Crystals of space group P4/mmm that contain oxygen: lattice parameters c

Quantum ESPRESSO 7.5 was used with PBE+D3(BJ) to calculate the lattice parameters c of the 6 crystals of space group P4/mmm that contain oxygen tabulated below. The mean atomic mass is not a calculated result. It follows directly from the chemical formula.

| crystal | mean atomic mass (u) | c (Å) |
|---|---|---|
| AlAuO2 | 64 | 3.86 |
| GaAgO2 | 52 | 3.57 |
| LiLaO2 | 44 | 3.23 |
| CaCuO2 | 34 | 3.14 |
| AlCuO2 | 31 | 3.21 |
| MgCuO2 | 30 | 2.85 |

AlAuO2 has the largest lattice parameter c of all entries, at 3.86 Å. At the other end is MgCuO2, with 2.85 Å. Crystals with a higher mean atomic mass generally also have a larger lattice parameter c, although the pattern is not without exceptions.

The trend does not hold for CaCuO2 and AlCuO2. Although CaCuO2 has the higher mean atomic mass of the two (34 u versus 31 u), its lattice parameter c of 3.14 Å is smaller than that of AlCuO2 (3.21 Å). Taking only the 3 crystals that contain copper, the mean lattice parameter c comes to 3.07 Å. The other crystals give a mean of 3.55 Å.